**Change in volume per atom and density of states near the Fermi level of point defects in crystals that contain bismuth**

For 11 point defects in crystals that contain bismuth I have put together the change in volume per atom and density of states near the Fermi level below. None of these numbers are measured. They come from r2SCAN calculations run in the unnamed code.

```json
[
  {"crystal": "Th5Bi3", "crystal structure": "P6_3/mcm", "defect": "8.33% Sn", "change in volume (%)": 0.115, "DOS within 0.4 eV of the Fermi level (states/eV per atom)": 1.1},
  {"crystal": "Al2Ni12BiSb", "crystal structure": "Fmm2", "defect": "Ga-doped, cell of 32 atoms", "change in volume (%)": 0.070, "DOS within 0.4 eV of the Fermi level (states/eV per atom)": 0.8},
  {"crystal": "Cu3BiSe4", "crystal structure": "I-42m", "defect": "Zr-doped, cell of 32 atoms", "change in volume (%)": -1.023, "DOS within 0.4 eV of the Fermi level (states/eV per atom)": 0.6},
  {"crystal": "Ba10Al10InBi", "crystal structure": "Pmm2", "defect": "10% Y", "change in volume (%)": -1.854, "DOS within 0.4 eV of the Fermi level (states/eV per atom)": 0.5},
  {"crystal": "PdBi2", "crystal structure": "C2/m", "defect": "12.5% Sn", "change in volume (%)": -1.567, "DOS within 0.4 eV of the Fermi level (states/eV per atom)": 0.4},
  {"crystal": "Ni3Sn3Bi", "crystal structure": "Cm", "defect": "6.67% Cu", "change in volume (%)": 0.566, "DOS within 0.4 eV of the Fermi level (states/eV per atom)": 0.4},
  {"crystal": "PtBi2", "crystal structure": "Pa-3", "defect": "12.5% Ag", "change in volume (%)": 1.366, "DOS within 0.4 eV of the Fermi level (states/eV per atom)": 0.4},
  {"crystal": "Sc2BiP", "crystal structure": "P6_3/mmc", "defect": "As-doped, cell of 32 atoms", "change in volume (%)": -1.373, "DOS within 0.4 eV of the Fermi level (states/eV per atom)": 0.4},
  {"crystal": "NaScBi2Sb2", "crystal structure": "Amm2", "defect": "25% Pb", "change in volume (%)": 0.426, "DOS within 0.4 eV of the Fermi level (states/eV per atom)": 0.3},
  {"crystal": "Sr4Sn2BiSbP4", "crystal structure": "I4mm", "defect": "Ca-doped, cell of 24 atoms", "change in volume (%)": -1.241, "DOS within 0.4 eV of the Fermi level (states/eV per atom)": 0.3},
  {"crystal": "BiAsSe", "crystal structure": "Pnma", "defect": "Sn-doped, cell of 24 atoms", "change in volume (%)": 0.535, "DOS within 0.4 eV of the Fermi level (states/eV per atom)": 0.2}
]
```

The change in volume per atom ranges from -1.854 % for Ba10Al10InBi with 10% Y up to 1.366 % for PtBi2 with 12.5% Ag. In this table the density of states near the Fermi level and the change in volume per atom show no clear relation to each other.